# Calculated shear modulus and mean nearest-neighbour distance of crystals that contain oxygen

Every value in the table below is a calculated one: the unnamed code was used with PBEsol to obtain the shear modulus and mean nearest-neighbour distance of 9 crystals that contain oxygen.

```
crystal            shear modulus (GPa)  mean nearest-neighbour distance (Å)
Nb2CO (Imm2)                       204                                2.229
La2YScO6 (P2_1/c)                   71                                2.170
SrHf2PbO6 (Imm2)                    81                                2.167
Mg2ZrO4 (I-42d)                     27                                1.969
Ca2Ti2MnO8 (C2/m)                   57                                1.954
TiGeO4 (Cmmm)                      122                                1.912
LiGaO2 (Pna2_1)                     47                                1.879
TiO2 (P3_221)                       13                                1.806
MnH4Cl2O2 (C2/m)                     6                                1.367
```

A larger mean nearest-neighbour distance and a higher shear modulus tend to go together in these crystals, even if not every crystal fits the pattern. One exception is worth pointing out: La2YScO6 has a larger mean nearest-neighbour distance than TiGeO4 (2.170 Å against 1.912 Å), but its shear modulus is lower, 71 GPa compared with 122 GPa. At one end of the range is Nb2CO, whose mean nearest-neighbour distance is largest in the table at 2.229 Å, and at the other end is MnH4Cl2O2, whose mean nearest-neighbour distance is smallest, at 1.367 Å.